Using VASP 6.6.1 with PBE, volume per atom, formation energy and maximum atomic spin moment were calculated for 7 crystals that contain manganese. The table gives the results. Mean atomic mass follows from the chemical formula alone and is given for comparison.

```
crystal,structure,mean atomic mass (u),volume per atom (Å³),formation energy (eV/atom),max. spin moment of an atom (μB)
Mn2Sn2Pb,Cmce,111,21.18,0.193,3.3
MnAg7As4,P-42m,92,21.02,0.125,3.2
Sc4MnPb,F-43m,74,22.63,-0.131,2.3
Mn2CdTe3,P-3m1,101,25.65,-0.163,4.1
HfTa2Mn2Ga6,Pmmn,97,15.68,-0.233,2.3
LaMn12B6,R-3m,45,10.57,-0.241,1.6
Mn3Pt9B5,Amm2,116,12.91,-0.262,3.9
```

Broadly, where the maximum atomic spin moment is larger, the mean atomic mass is higher too. Not every pair fits. MnAg7As4 has 3.2 μB for the maximum atomic spin moment and HfTa2Mn2Ga6 has 2.3 μB, but the mean atomic mass of MnAg7As4 (92 u) is lower than that of HfTa2Mn2Ga6 (97 u). Between LaMn12B6 (1.6 μB) and Mn2CdTe3 (4.1 μB) lies the whole spread of maximum atomic spin moment in this table.